# Films with (100) faces: work function and density of states near the Fermi level

The following table covers 6 films with (100) faces and gives their work function and density of states near the Fermi level as calculated with vdW-DF-cx in SIESTA. A prior r2SCAN relaxation fixes the structures used here.

| crystal | crystal structure | film | work function (eV) | DOS within 0.2 eV of the Fermi level (states/eV per atom) |
|---|---|---|---|---|
| Si7C(100) | C2/m | 7.5 Å | 4.771 | 0.3 |
| NbAl3(100) | I4/mmm | 7.6 Å | 4.132 | 0.6 |
| TiNiSiGe(100) | Pmn2_1 | 3.8 Å | 4.444 | 0.6 |
| ZrNi2Si2(100) | I4/mmm | 11.2 Å | 4.423 | 0.8 |
| TiAl(100) | P4/nmm | 9.8 Å | 3.190 | 1.0 |
| RuMo(100) | C2 | 3.5 Å | 4.041 | 1.2 |

At 4.771 eV, the work function of Si7C(100) is the largest in the set. TiAl(100) has the smallest, 3.190 eV. Crystals with a larger work function mostly have a lower density of states near the Fermi level. ZrNi2Si2(100) and NbAl3(100) go the other way. ZrNi2Si2(100) has the larger work function, 4.423 eV against 4.132 eV, and still its density of states near the Fermi level is higher, 0.8 states/eV per atom against 0.6 states/eV per atom. Averaged over the 3 crystals that contain silicon, the work function is 4.546 eV. The other crystals average 3.788 eV.